The table below lists the calculated densities of states near the Fermi level of 20 crystals of space group C2/m, obtained with LDA in SIESTA 5.4.2. Structural relaxation was not part of these runs: it had been done before with r2SCAN. The mean atomic mass is not a calculated result: it follows directly from the formula.

| crystal | DOS within 0.2 eV of the Fermi level (states/eV per atom) | mean atomic mass (u) |
|---|---|---|
| Sb4PIO4 | 0.034 | 70.9 |
| Au3BiSe4 | 0.276 | 139.5 |
| Cu6Ag | 0.285 | 69.9 |
| ZrHf3N4 | 0.302 | 85.3 |
| Au3BiTe4 | 0.335 | 163.8 |
| Ta2Nb3C5 | 0.336 | 70.1 |
| In4PIO4 | 0.358 | 68.1 |
| ZrHf2TiN4 | 0.362 | 69.0 |
| In3Cu2 | 0.364 | 94.3 |
| VWGe4 | 0.384 | 87.6 |
| Al5Ag | 0.384 | 40.5 |
| Al5Ni | 0.385 | 32.3 |
| ZrHfTi2N4 | 0.391 | 52.7 |
| Ni3Sn4 | 0.424 | 93.0 |
| W7Mo | 0.502 | 172.9 |
| Ta2Nb3As5 | 0.604 | 101.5 |
| CuPt | 0.668 | 129.3 |
| TiW3 | 0.690 | 149.8 |
| FeRuBi2O6 | 0.711 | 67.1 |
| Ni4Pd | 1.747 | 68.2 |

- Of all entries, Ni4Pd shows the highest density of states near the Fermi level (1.747 states/eV per atom), while Sb4PIO4 shows the lowest (0.034 states/eV per atom).
- If the crystals are sorted by mean atomic mass, the density of states near the Fermi level column does not follow in any clear way.
- Averaged over the 3 crystals that contain nickel, the density of states near the Fermi level comes to 0.852 states/eV per atom, compared with 0.411 states/eV per atom for the rest.
- Similar mean atomic mass does not guarantee similar density of states near the Fermi level, as In4PIO4 (68.1 u, 0.358 states/eV per atom) and Ni4Pd (68.2 u, 1.747 states/eV per atom) show.